# Values of density, volume per atom and minimum direct gap for crystals of space group C2/m

Calculated density, volume per atom and minimum direct gap are given here for 10 crystals of space group C2/m. The method is PW91, and the program is SIESTA 5.4.2. Mean atomic masses come from the chemical formula alone.

```
crystal     density (g/cm³)  mean atomic mass (u)  volume per atom (Å³)  minimum direct gap (eV)
Lu2O3                  10.0                  79.6                  13.2                    3.915
Pb6Se5S                 7.7                 139.2                  30.0                    0.566
Ba2LaTaO6               6.9                  69.1                  16.5                    3.625
Ba2GePbF12              5.2                  48.9                  15.6                    2.586
Li2Al3AuO6              5.0                  32.3                  10.6                    2.752
V2Cd2O7                 4.6                  39.9                  14.4                    2.619
LiNbO3                  3.9                  29.6                  12.5                    3.599
Al2O3                   3.5                  20.4                   9.7                    4.685
Si2Ge                   3.3                  42.9                  21.8                    1.155
Na5I2Cl3                2.8                  47.5                  28.1                    3.609
```

Of the crystals in the table, Lu2O3 has the highest density, at 10.0 g/cm³. The lowest density belongs to Na5I2Cl3, at 2.8 g/cm³. Crystals with a higher density mostly have a higher mean atomic mass as well. The rule has exceptions.

Compare Li2Al3AuO6 with Na5I2Cl3. The density of Li2Al3AuO6 is higher: 5.0 g/cm³ against 2.8 g/cm³. The mean atomic mass of Li2Al3AuO6 is lower: 32.3 u against 47.5 u. Na5I2Cl3 is less dense than Li2Al3AuO6 despite its heavier atoms. The reason is the volume per atom. It is 28.1 Å³ for Na5I2Cl3 and 10.6 Å³ for Li2Al3AuO6. Density equals the mean atomic mass divided by this volume.